# Table: bulk modulus, Poisson's ratio, density and Debye temperature of crystals that contain gallium

The following 9 crystals that contain gallium were calculated with PET-OMat-S in UPET 0.3.1. The table gives their bulk modulus, Poisson's ratio, density and Debye temperature.

| crystal | structure | bulk modulus (GPa) | Poisson's ratio | density (g/cm³) | elastic Debye temperature (K) |
|---|---|---|---|---|---|
| GaIrRe6 | P4/mmm | 291 | 0.392 | 19.2 | 256.97 |
| Sc3GaN4 | P4/mmm | 190 | 0.213 | 4.8 | 777.83 |
| GaCu7 | Fm-3m | 134 | 0.348 | 8.8 | 329.73 |
| MgGaB2C2 | Pmm2 | 109 | 0.277 | 3.6 | 600.09 |
| GaBP2 | I2_12_12_1 | 108 | 0.205 | 3.8 | 602.48 |
| Sc2Zr4GaTe2 | Amm2 | 96 | 0.282 | 6.6 | 323.85 |
| GaAlAs2 | P4/mmm | 76 | 0.311 | 5.4 | 308.97 |
| Li4Ga4SiGe3 | P-43m | 55 | 0.233 | 4.3 | 363.70 |
| Al2GaInSb4 | Pm | 44 | 0.269 | 4.7 | 236.33 |

Ranked by Poisson's ratio, the crystals largely fall in the reverse order in Debye temperature, but the match is not exact. Compare GaCu7 and Al2GaInSb4: the Poisson's ratio is 0.348 for GaCu7 and 0.269 for Al2GaInSb4, so GaCu7 has the higher Poisson's ratio. Its Debye temperature is nevertheless higher, at 329.73 K against 236.33 K. A close match in Poisson's ratio (0.277 for MgGaB2C2, 0.282 for Sc2Zr4GaTe2) does not carry over to Debye temperature, which is 600.09 K for MgGaB2C2 and 323.85 K for Sc2Zr4GaTe2. At 777.83 K, the Debye temperature of Sc3GaN4 is the highest in the set. The Debye temperature of Al2GaInSb4, 236.33 K, is the lowest.